**Band gaps for a set of crystals of space group P3m1 that contain selenium**

Listed below are 16 crystals of space group P3m1 that contain selenium together with their band gaps, as calculated in GPAW 26.7.0 at the r2SCAN level. Note for reference: the atomic positions and cells were relaxed with PBEsol before these calculations were run. The mean atomic mass is simply read off from the formula of each crystal, not obtained from the calculations.

| crystal | band gap (eV) | mean atomic mass (u) |
|---|---|---|
| Zn3Se2S | 2.0 | 64 |
| MgPbTeSe | 1.2 | 110 |
| MgCd2SeS2 | 1.6 | 65 |
| ZnHgTeSe | 0.3 | 118 |
| BeCd2Te2Se | 1.0 | 95 |
| ZnCd3SeS3 | 1.2 | 72 |
| Zn3HgSeS3 | 0.7 | 71 |
| Mg6SeS5 | 3.5 | 32 |
| Cd4TeSeS2 | 0.4 | 90 |
| Hg4TeSeS2 | 0.0 | 134 |
| ZnHgSeS | 0.3 | 94 |
| Cd4SeS3 | 1.2 | 78 |
| Cd8Te3Se5 | 0.6 | 105 |
| CdPbTeSe | 0.8 | 132 |
| Cu2TeSe | 0.0 | 83 |
| Mg3Se2S | 3.4 | 44 |

The mean atomic mass and the band gap tend to move in opposite directions: a higher mean atomic mass mostly goes with a smaller band gap. Compare CdPbTeSe with Cu2TeSe. The mean atomic mass is 132 u for CdPbTeSe and 83 u for Cu2TeSe, so CdPbTeSe has the higher mean atomic mass, but its band gap is larger: 0.8 eV against 0.0 eV. MgPbTeSe also departs from the pattern when set against Zn3HgSeS3: its mean atomic mass is higher (110 u against 71 u), yet its band gap is larger (1.2 eV against 0.7 eV). Averaged over the 4 crystals that contain magnesium, the band gap is 2.4 eV. For the remaining crystals it is 0.7 eV.